**A comparison of lattice parameter a and band gap in crystals of space group P-4m2**

For this report, 7 crystals of space group P-4m2 were studied. Their lattice parameter a and band gap, as calculated with revTPSS in VASP 6.6.1, are shown in the table.

```
crystal    a (Å)  band gap (eV)
AlBSb2      4.00          0.000
Zn3Ni3Au2   3.71          0.000
Si3Ge       3.89          0.289
HfSnO4      3.57          1.903
LaTaO4      3.62          2.020
YTaO4       3.58          2.379
GaAlN2      3.15          2.676
```

For the crystals that contain oxygen, 3 in total, the mean band gap is 2.101 eV. For the rest it is 0.741 eV. When the crystals are compared, those with a larger lattice parameter a usually show a smaller band gap, though there may be exceptions. Si3Ge and Zn3Ni3Au2 go against this tendency. Si3Ge has the larger lattice parameter a of the two (3.89 Å against 3.71 Å), but its band gap (0.289 eV) is larger than that of Zn3Ni3Au2 (0.000 eV).